In VASP, with r2SCAN, the density and Fermi velocity were calculated for 9 crystals that contain cadmium, and the table reports the results. Unlike the other columns, the mean atomic mass comes from the formula rather than from the calculations.

```
crystal             density (g/cm³)  mean atomic mass (u)  mean Fermi velocity (×10⁵ m/s)
CdAg (Fd-3m)                    9.7                 110.1                            15.3
CdCu (CsCl type)                9.3                  88.0                            14.6
MgCd3 (Cu3Au type)              7.1                  90.4                            12.8
Zn2CdPb (F-43m)                 8.6                 112.6                            10.2
CaCdPt2 (Heusler)              11.9                 135.7                             7.2
Cd2TeS (R-3m)                   6.6                  96.1                             4.5
ZrCd3 (Cu3Au type)              8.4                 107.1                             4.2
CdGeCO (P3m1)                   5.8                  53.3                             3.1
LaCd (CsCl type)                6.9                 125.7                             3.0
```

Where the density is higher, the Fermi velocity is usually higher too. Compare CaCdPt2 and CdCu. Although the density of CaCdPt2 is higher (11.9 g/cm³ against 9.3 g/cm³), its Fermi velocity (7.2 ×10⁵ m/s) is lower than the 14.6 ×10⁵ m/s of CdCu. The highest Fermi velocity in the table belongs to CdAg (15.3 ×10⁵ m/s), the lowest to LaCd (3.0 ×10⁵ m/s).